### On the maximum gap near the Fermi level and distance to the site's neighbours of antimony-doped crystals

For 9 antimony-doped crystals I calculated the maximum gap near the Fermi level and distance to the site's neighbours with PBEsol, using Quantum ESPRESSO 7.5, and the following table sets out the results.

| crystal | crystal structure | defect | max. gap near the Fermi level (eV) | mean distance to neighbours (Å) |
|---|---|---|---|---|
| SrTiO3 | cubic perovskite | Sb-doped, cell of 35 atoms | 2.3 | 1.97 |
| SiGeO4 | I4_1md | Sb-doped, cell of 36 atoms | 2.1 | 2.04 |
| GeO2 | P4_12_12 | Sb-doped, cell of 24 atoms | 1.6 | 1.99 |
| TiSiC2 | P6_3mc | Sb-doped, cell of 32 atoms | 1.4 | 2.10 |
| Ge3N4 | I-43d | Sb-doped, cell of 28 atoms | 1.0 | 2.07 |
| CoAsS | P2_13 | Sb-doped, cell of 24 atoms | 0.8 | 2.43 |
| SnC | P6_3mc | Sb-doped, cell of 32 atoms | 0.7 | 2.17 |
| SiSnC2 | P3m1 | Sb-doped, cell of 32 atoms | 0.5 | 2.17 |
| ZrSeS | – | Sb-doped, sheet, cell of 36 atoms | 0.2 | 2.89 |

As a rough rule, the larger the maximum gap near the Fermi level, the smaller the distance to the site's neighbours, with some exceptions. Compare Sb-doped CoAsS and Sb-doped SiSnC2. The maximum gap near the Fermi level is 0.8 eV for Sb-doped CoAsS and 0.5 eV for Sb-doped SiSnC2, the distance to the site's neighbours 2.43 Å and 2.17 Å. Here the crystal with the larger maximum gap near the Fermi level has the larger distance to the site's neighbours, contrary to the trend.

Among the 3 crystals that contain oxygen, the maximum gap near the Fermi level averages 2.0 eV. Among the others it averages 0.8 eV. Of the crystals in the table, Sb-doped SrTiO3 has the largest maximum gap near the Fermi level (2.3 eV) and Sb-doped ZrSeS the smallest (0.2 eV).